Using GPAW with PBE, maximum atomic spin moment, maximum shift of a host atom and gap between filled and empty levels were calculated for 8 point defects in crystals that contain zirconium. The table gives the results.

| crystal | crystal structure | defect | max. spin moment of an atom (μB) | max. shift of a host atom (Å) | gap between filled and empty levels (eV) |
|---|---|---|---|---|---|
| Ba2ZrSnO6 | P4/mmm | F interstitial, cell of 31 atoms | 0.3 | 1.70 | 1.27 |
| ZrSiO4 | I4_1/a | Zr vacancy, cell of 23 atoms | 0.3 | 0.26 | 0.00 |
| ZrHf3O8 | I-42m | Hf vacancy (site 2 of 2), cell of 23 atoms | 0.4 | 0.21 | 0.00 |
| Zr3GeO8 | I-42m | Zr vacancy (8-fold site), cell of 23 atoms | 0.3 | 0.28 | 0.00 |
| ZrHfTi2O8 | I-4m2 | Ti vacancy (site 2 of 2), cell of 35 atoms | 0.4 | 0.33 | 0.23 |
| CsRbZrCl6 | F-43m | Li interstitial, cell of 37 atoms | 0.2 | 0.11 | 0.00 |
| Sr2ZrTiO6 | I4/m | Ti-on-Sr antisite, cell of 30 atoms | 0.9 | 0.51 | 0.00 |
| ZrHfSi2O8 | I-4m2 | Si vacancy (site 2 of 2), cell of 35 atoms | 0.5 | 0.11 | 0.00 |

Broadly, where the maximum shift of a host atom is larger, the gap between filled and empty levels is larger too. Compare the Ti-on-Sr antisite in Sr2ZrTiO6 with the Ti vacancy in ZrHfTi2O8. The maximum shift of a host atom of the Ti-on-Sr antisite in Sr2ZrTiO6 is 0.51 Å, that of the Ti vacancy in ZrHfTi2O8 0.33 Å, and yet the gap between filled and empty levels of the Ti-on-Sr antisite in Sr2ZrTiO6 (0.00 eV) is smaller than that of the Ti vacancy in ZrHfTi2O8 (0.23 eV).